**Table of volume per atom, density and formation energy for crystals that contain germanium**

Calculations with PBEsol in VASP supply the volume per atom, density and formation energy of the 9 crystals that contain germanium shown below.

| crystal | structure | volume per atom (Å³) | density (g/cm³) | formation energy (eV/atom) |
|---|---|---|---|---|
| NiReGe | half-Heusler | 14.5 | 12.085 | 0.48 |
| ZrTa5Ge3C3 | P3m1 | 16.9 | 10.220 | 0.14 |
| GePbC2 | P-4m2 | 14.7 | 8.556 | 1.00 |
| Pr2InGe2 | P4/mbm | 23.4 | 7.675 | -0.72 |
| YNiGe3 | Cmmm | 17.5 | 6.926 | -0.66 |
| HfGeN2O | Cm | 15.5 | 6.340 | -1.39 |
| MgGeTe3 | Pm | 28.8 | 5.529 | -0.26 |
| SiGe | Iba2 | 19.2 | 4.345 | 0.13 |
| Si4GeSnO12 | C2 | 13.6 | 3.366 | -2.42 |

Taken as a whole, the table shows a higher density for crystals whose formation energy is higher. Compare SiGe and Pr2InGe2: the formation energy is higher for SiGe (0.13 eV/atom against -0.72 eV/atom), whereas the density of SiGe is lower (4.345 g/cm³ against 7.675 g/cm³). This does not follow the tendency.